**A table of outward shift of the neighbours, maximum shift of a host atom and maximum atomic spin moment for point defects in crystals that contain oxygen**

For 13 point defects in crystals that contain oxygen, outward shift of the neighbours, maximum shift of a host atom and maximum atomic spin moment were computed with VASP 6.6.1 at the PBEsol level and are collected below.

| crystal | crystal structure | defect | mean outward shift of neighbours (Å) | max. shift of a host atom (Å) | max. spin moment of an atom (μB) |
|---|---|---|---|---|---|
| Na4SiO4 | P-1 | Na vacancy (site 1 of 4), cell of 35 atoms | 0.1 | 0.189 | 0.12 |
| Sr5CdO6 | Pmmm | Sr vacancy (site 1 of 3), cell of 23 atoms | 0.2 | 0.234 | 0.24 |
| LaYAl2O6 | Imm2 | Al vacancy, cell of 39 atoms | 0.1 | 0.208 | 0.29 |
| LaYNb2O8 | C2 | Y-on-Nb antisite (site 1 of 2), cell of 24 atoms | 0.3 | 0.331 | 0.32 |
| CuPb2H4Cl2O4 | P4mm | Cl vacancy (4-fold site), cell of 25 atoms | 0.0 | 0.111 | 0.37 |
| SiO2 | I4_1/amd | Si vacancy, cell of 29 atoms | 0.1 | 0.312 | 0.40 |
| Y2TeO6 | R-3 | Y vacancy, cell of 35 atoms | 0.3 | 0.440 | 0.47 |
| Zr3SiO8 | P-43m | Si vacancy, cell of 47 atoms | 0.3 | 0.273 | 0.50 |
| CdAs2O6 | P-31m | As vacancy, cell of 26 atoms | 0.1 | 0.101 | 0.56 |
| HfSnO4 | Cmmm | Sn vacancy, +3% biaxial strain in the (001) plane, cell of 23 atoms | 0.2 | 0.525 | 0.64 |
| ZrHfSi2O8 | I-4m2 | Si vacancy (site 2 of 2), cell of 35 atoms | 0.0 | 0.082 | 0.71 |
| CoAgO2 | R-3m | Co-on-Ag antisite, cell of 28 atoms | −0.2 | 0.233 | 1.71 |
| Ba2TiMnO6 | Fm-3m | Ba vacancy, cell of 29 atoms | 0.0 | 0.208 | 2.23 |

Among all entries, the Sn vacancy in HfSnO4 has the largest maximum shift of a host atom at 0.525 Å, while the Si vacancy in ZrHfSi2O8 has the smallest at 0.082 Å. Where the outward shift of the neighbours is larger, the maximum shift of a host atom is usually larger too. For the As vacancy in CdAs2O6 and the Co-on-Ag antisite in CoAgO2, the trend is reversed: 0.1 Å against −0.2 Å in outward shift of the neighbours, but 0.101 Å against 0.233 Å in maximum shift of a host atom, so the maximum shift of a host atom of the As vacancy in CdAs2O6 is smaller.